# Comparing crystals of space group P3m1 that contain sulfur by mean nearest-neighbour distance and density

In this example, GPAW 26.7.0 and PBE+D3(BJ) were used to calculate the mean nearest-neighbour distance and density for 10 crystals of space group P3m1 that contain sulfur, and the results are collected in the table below. The column with the mean atomic mass is worked out from the formula and is not an output of the calculations.

| crystal | mean atomic mass (u) | mean nearest-neighbour distance (Å) | density (g/cm³) |
|---|---|---|---|
| Hf2TeS3 | 97 | 2.60 | 6.81 |
| TiNbSeS3 | 53 | 2.47 | 4.59 |
| Ga8Se5S3 | 66 | 2.43 | 4.63 |
| Mo4Te2Se5S | 89 | 2.54 | 7.25 |
| TiTaMo2S8 | 56 | 2.42 | 5.24 |
| In2Ag2HgS5 | 81 | 2.47 | 5.19 |
| NbMoSe3S | 76 | 2.52 | 6.42 |
| HfW2S6 | 82 | 2.45 | 7.39 |
| NbReTeS3 | 84 | 2.48 | 7.46 |
| VW3Se6S2 | 95 | 2.48 | 8.29 |

Next, compare mean nearest-neighbour distance and mean atomic mass. In this table, a larger mean nearest-neighbour distance usually goes along with a higher mean atomic mass. Looking closely, TiNbSeS3 and Ga8Se5S3 do not fit the pattern. The mean nearest-neighbour distance is 2.47 Å for TiNbSeS3 and 2.43 Å for Ga8Se5S3, while the mean atomic mass is 53 u for TiNbSeS3 and 66 u for Ga8Se5S3, so the mean atomic mass of TiNbSeS3 is lower. For a further exception, take NbMoSe3S and HfW2S6. You would expect NbMoSe3S, with the larger mean nearest-neighbour distance of 2.52 Å against 2.45 Å, to follow the trend. Its mean atomic mass, however, is lower: 76 u for NbMoSe3S compared with 82 u for HfW2S6. Looking down the column, Hf2TeS3 has the largest mean nearest-neighbour distance in the table (2.60 Å), while TiTaMo2S8 has the smallest (2.42 Å).

Remember that some of these crystals exist only on paper, and calculations of this kind do not show whether all of them can be made.